## Table of Young's modulus and mean nearest-neighbour distance for crystals of two elements

This table contains 7 crystals of two elements together with their Young's modulus and mean nearest-neighbour distance. None of the values were taken from elsewhere, since I calculated all of them with WC in Quantum ESPRESSO.

| crystal | Young's modulus (GPa) | mean nearest-neighbour distance (Å) |
|---|---|---|
| YN (rock salt) | 305.8 | 2.43 |
| TiPd3 (Cu3Au type) | 260.3 | 2.74 |
| LaS (rock salt) | 112.2 | 2.91 |
| CsCl (rock salt) | 16.9 | 3.46 |
| VSe (rock salt) | 54.0 | 2.61 |
| VC (rock salt) | 551.2 | 2.06 |
| HgS (zinc blende) | 41.6 | 2.55 |

At the top of the range for mean nearest-neighbour distance is CsCl with 3.46 Å, and at the bottom is VC with 2.06 Å. Crystals with a larger mean nearest-neighbour distance mostly have a lower Young's modulus, though this is a tendency and not a strict rule. For TiPd3 and HgS, the relation is reversed. The mean nearest-neighbour distance of TiPd3 is larger (2.74 Å against 2.55 Å), but its Young's modulus is higher (260.3 GPa against 41.6 GPa).